**The effective hole mass, band gap and effective electron mass of crystals that contain oxygen, as calculated**

Here are 8 crystals that contain oxygen with their effective hole mass, band gap and effective electron mass, calculated with r2SCAN using GPAW. The crystal structures were relaxed with PBEsol before these calculations. The mean atomic mass in the table is not a calculated result. It follows directly from the formula.

```
crystal            hole mass (mₑ)  band gap (eV)  mean atomic mass (u)  electron mass (mₑ)
Li5AsO (F-43m)               0.32          0.898                 17.95               0.149
Li5SbO (F-43m)               0.33          1.294                 24.64               0.187
Na2MoO4 (spinel)             7.07          4.763                 29.42               5.125
ZrGe2SnO8 (C222)             3.36          2.703                 40.27               0.390
RbNaO (P4/nmm)               2.99          1.330                 41.49               0.422
MgZnCd2O4 (P3m1)             0.59          0.484                 47.31               0.166
Sr2HfSnO6 (P4/m)             1.17          4.287                 56.84               0.467
TiSnPb2O6 (Fm-3m)            0.56          3.081                 67.70               0.300
```

In terms of band gap, the range runs from 0.484 eV for MgZnCd2O4 up to 4.763 eV for Na2MoO4. Where the band gap is larger, the effective electron mass tends to be larger too. TiSnPb2O6 and RbNaO go the other way. The band gap is 3.081 eV for TiSnPb2O6 and 1.330 eV for RbNaO, so larger for TiSnPb2O6, but the effective electron mass of TiSnPb2O6 is smaller, 0.300 mₑ against 0.422 mₑ.